For 10 films with (010) faces, the density of states near the Fermi level and work function shown below come from calculations with LDA, run in SIESTA 5.4.2. These values rest on structures that had already been relaxed with a different method, r2SCAN.

```
crystal,crystal structure,film,DOS within 0.2 eV of the Fermi level (states/eV per atom),work function (eV)
IrRuO4(010),Cmmm,9.5 Å,0.6,6.002
CuAsS(010),Pnma,7.5 Å,0.3,5.304
PdPtSi2(010),P2_1/m,5.3 Å,0.4,4.820
VW3(010),Cmmm,11.1 Å,0.8,4.730
AlCuAg2(010),Cm,4.4 Å,0.5,4.268
TiAl4Co(010),Amm2,5.9 Å,0.9,4.159
TiNbB2(010),Amm2,8.2 Å,0.7,3.695
HfTi2CN2(010),Imm2,6.5 Å,0.4,3.224
Zr3HfNbN5(010),Imm2,9.0 Å,0.3,2.574
Zr2Hf3N5(010),Immm,6.8 Å,0.4,2.365
```

Take PdPtSi2(010) and VW3(010). Their work functions almost coincide at 4.820 eV and 4.730 eV, but their densities of states near the Fermi level, 0.4 states/eV per atom and 0.8 states/eV per atom, are clearly apart. In this table, work function and density of states near the Fermi level show no clear relation to each other.